Computed band gap, surface energy and ionisation energy for films that contain barium

For 8 films that contain barium, the band gap, surface energy and ionisation energy were calculated with PBE using GPAW 26.7.0. The results are tabulated below.

| crystal | crystal structure | film | band gap (eV) | surface energy (J/m²) | ionisation energy (eV) |
|---|---|---|---|---|---|
| BaAl2Si2(010) | Pnma | 8.5 Å | 0.441 | 0.765 | 3.67 |
| BaS2(010) | C2/c | 7.2 Å | 1.148 | 0.604 | 3.56 |
| Ba3Zn2As4(010) | C2/m | 4.5 Å | 0.409 | 0.570 | 2.69 |
| BaSrF4(100) | Pmn2_1 | 4.0 Å | 6.402 | 0.296 | 7.81 |
| BaCd2Sb2(10-11) | P-3m1 | 11.2 Å | 0.479 | 0.255 | 3.78 |
| BaCd2TeC(11-20) | P3m1 | 8.8 Å | 0.665 | 0.245 | 3.86 |
| BaAg2SnSe4(010) | I222 | 7.7 Å | 1.535 | 0.142 | 5.63 |
| BaI2(001) | Pnma | 5.4 Å | 4.181 | 0.028 | 6.72 |

BaAl2Si2(010) had the highest surface energy, at 0.765 J/m², and BaI2(001) the lowest, at 0.028 J/m². Where the surface energy was higher, the ionisation energy was usually lower. BaAl2Si2(010) (surface energy 0.765 J/m², ionisation energy 3.67 eV) and Ba3Zn2As4(010) (surface energy 0.570 J/m², ionisation energy 2.69 eV) did not fit: the crystal with the higher surface energy had the higher ionisation energy.